Computed change in volume per atom and distance to the site's neighbours for point defects in crystals that contain aluminium

The table lists the change in volume per atom and distance to the site's neighbours of 14 point defects in crystals that contain aluminium, calculated with PET-OMAD-S in UPET.

```
crystal      crystal structure                      defect  change in volume (%)  mean distance to neighbours (Å)
Y2ScAlN4                   R3m                    8.33% Ti                 -1.90                            2.181
Ti3Nb3Al2C4               P3m1                       25% N                 -1.34                            2.159
GaAlP2                     R3m                      25% Si                 -1.10                            2.308
Al5GaAs3P3                P3m1                     8.33% S                 -0.66                            2.449
Ta3Al5                  P4/mmm  Zn-doped, cell of 32 atoms                 -0.31                            2.826
Sc5Al2N7                  R-3m                     4.76% O                 -0.04                            2.225
AlInSbAs                   R3m  Ga-doped, cell of 28 atoms                  0.08                            2.595
Al7Pt3WMo                 P312                    16.7% Ga                  0.37                            2.780
Al3Ni2                    R-3m                    7.14% Cu                  0.40                            2.623
BaAl2P2               P6_3/mmc  Ge-doped, cell of 30 atoms                  1.00                            2.497
AlCu                      C2/m                      10% Zn                  1.42                            2.608
Al8CuPt3                  Cmmm  Pb-doped, cell of 24 atoms                  3.03                            2.673
ZnAl4Pd                   R-3m  In-doped, cell of 24 atoms                  3.06                            2.756
AlInAs2                  P-3m1                    12.5% Sn                  3.64                            2.955
```

The largest change in volume per atom in the table belongs to AlInAs2 with 12.5% Sn, at 3.64 %, and the smallest to Y2ScAlN4 with 8.33% Ti, at -1.90 %. The distance to the site's neighbours and the change in volume per atom tend to rise together across the table. An exception appears when Zn-doped Ta3Al5 is compared with Ge-doped BaAl2P2. With a distance to the site's neighbours of 2.826 Å against 2.497 Å, Zn-doped Ta3Al5 has the larger distance to the site's neighbours, while its change in volume per atom (-0.31 %) is smaller than that of Ge-doped BaAl2P2 (1.00 %). Al7Pt3WMo with 16.7% Ga and AlCu with 10% Zn also depart from the tendency. Although Al7Pt3WMo with 16.7% Ga has the larger distance to the site's neighbours of the two (2.780 Å against 2.608 Å), its change in volume per atom of 0.37 % is smaller than the 1.42 % found for AlCu with 10% Zn.